# Calculated density and volume per atom for crystals that contain germanium

I ran MACE-MPA-0 calculations in MACE 0.3.16 for 9 crystals that contain germanium, and the table collects their density and volume per atom. The mean atomic mass needs no calculation and follows directly from each formula.

| crystal | structure | density (g/cm³) | volume per atom (Å³) | mean atomic mass (u) |
|---|---|---|---|---|
| TaSiGe | P4mm | 10.033 | 15.54 | 93.89 |
| WMoSi3Ge | Amm2 | 8.670 | 13.94 | 72.78 |
| Ge7Sn2C3 | P3m1 | 5.613 | 19.27 | 65.16 |
| Ba2Ge2SO5 | Pmm2 | 5.452 | 16.20 | 53.20 |
| ZnGa2GeO6 | I4/m | 5.497 | 11.28 | 37.34 |
| HfSi3Ge2N8 | C2 | 5.501 | 11.21 | 37.15 |
| AlInSiGeO7 | P1 | 4.656 | 11.49 | 32.23 |
| Si3GeC2 | I-4m2 | 3.761 | 13.31 | 30.15 |
| Mg3Si2GeN6 | P31m | 3.430 | 11.53 | 23.81 |

Sorting by density puts the crystals roughly, but not exactly, in order of rising mean atomic mass. One case against the trend: for HfSi3Ge2N8 the density is 5.501 g/cm³ and the mean atomic mass is 37.15 u, for Ba2Ge2SO5 the density is 5.452 g/cm³ and the mean atomic mass is 53.20 u. The higher density here comes with the lower mean atomic mass. For reference: density equals mean atomic mass over volume per atom. If the mass is in u and the volume in Å³, a factor of 1.6605 converts the result to g/cm³. The highest density in the table belongs to TaSiGe (10.033 g/cm³), the lowest to Mg3Si2GeN6 (3.430 g/cm³).